**Results for crystals of space group P-3m1 that contain oxygen, bulk modulus, elastic constant C13 and mean nearest-neighbour distance**

For 6 crystals of space group P-3m1 that contain oxygen, I calculated bulk modulus, elastic constant C13 and mean nearest-neighbour distance with PBE in the unnamed code, and the table collects them.

| crystal | bulk modulus (GPa) | C13 (GPa) | mean nearest-neighbour distance (Å) |
|---|---|---|---|
| SnSiO4 | 97.70 | 75 | 1.74 |
| ScInCu2O4 | 128.12 | 95 | 1.92 |
| ScGaCu2O4 | 139.60 | 95 | 1.91 |
| ScAlCu2O4 | 146.99 | 95 | 1.90 |
| YScAl2O6 | 181.87 | 142 | 1.94 |
| La2Al3BiO9 | 190.10 | 93 | 2.06 |

By and large, the bulk modulus is higher for crystals whose mean nearest-neighbour distance is larger. An exception shows up with ScInCu2O4, whose mean nearest-neighbour distance of 1.92 Å is larger than that of ScAlCu2O4 (1.90 Å). Its bulk modulus, 128.12 GPa, is nonetheless lower than the 146.99 GPa of ScAlCu2O4. The largest mean nearest-neighbour distance in the table belongs to La2Al3BiO9 at 2.06 Å, and the smallest to SnSiO4 at 1.74 Å.